# Computed values of density and volume per atom for crystals of space group R-3m

Listed below are 10 crystals of space group R-3m with their density and volume per atom. The values were calculated in VASP at the PBE+D4 level. The mean atomic mass was taken from the formula and was not calculated.

```
crystal  density (g/cm³)  volume per atom (Å³)  mean atomic mass (u)
BiTe                 8.7                  32.0                 168.3
Sb                   6.8                  29.7                 121.8
NaCrO2               4.3                  10.3                  26.7
As                   5.9                  20.9                  74.9
CaIrN2               9.4                  11.5                  65.1
K4HgGe2              2.9                  40.8                  71.7
SnO2                 6.5                  12.8                  50.2
CoO                  6.7                   9.3                  37.5
Bi                  10.1                  34.4                 209.0
Bi4Te3               8.5                  33.8                 174.1
```

No crystal in the table had a volume per atom above that of K4HgGe2, which was 40.8 Å³, or below that of CoO, which was 9.3 Å³. Crystals with a larger volume per atom mostly had a higher mean atomic mass as well. The tendency did not hold for K4HgGe2 and BiTe. K4HgGe2 had a volume per atom of 40.8 Å³ and a mean atomic mass of 71.7 u, while BiTe had 32.0 Å³ and 168.3 u, so the larger volume per atom came with the lower mean atomic mass. Of the crystals in the table, 3 contain oxygen. Their volume per atom averaged 10.8 Å³, whereas the others averaged 29.0 Å³.